**Calculated formation energy, volume per atom and density of crystals of space group Pm that contain germanium**

Calculations with SCAN in VASP yielded the formation energy, volume per atom and density of 8 crystals of space group Pm that contain germanium, which are listed below. The values of the mean atomic mass derive from the formula of each crystal, not from the calculations.

```
crystal	formation energy (eV/atom)	volume per atom (Å³)	density (g/cm³)	mean atomic mass (u)
Si5Ge7	0.02	21.581	4.160	54.07
SiGeSn3	0.12	29.423	5.157	91.37
Si2Ge3SnPbC	0.32	22.657	5.607	76.50
HfGeSn4N8	-0.14	15.933	6.239	59.86
V2W2Si5Ge3	-0.22	13.543	8.459	68.99
W2Mo2Si5Ge3	-0.24	13.880	9.151	76.49
Ta2W2Si5Ge3	-0.20	14.366	10.479	90.66
PdPt2RuGe4	-0.57	15.630	11.795	111.02
```

The largest volume per atom in the table is that of SiGeSn3, at 29.423 Å³, whereas V2W2Si5Ge3, at 13.543 Å³, has the smallest. Crystals with a larger volume per atom tend to have a higher formation energy as well. An exception is PdPt2RuGe4: its volume per atom (15.630 Å³) is larger than that of V2W2Si5Ge3 (13.543 Å³), yet its formation energy (-0.57 eV/atom) is lower than that of V2W2Si5Ge3 (-0.22 eV/atom).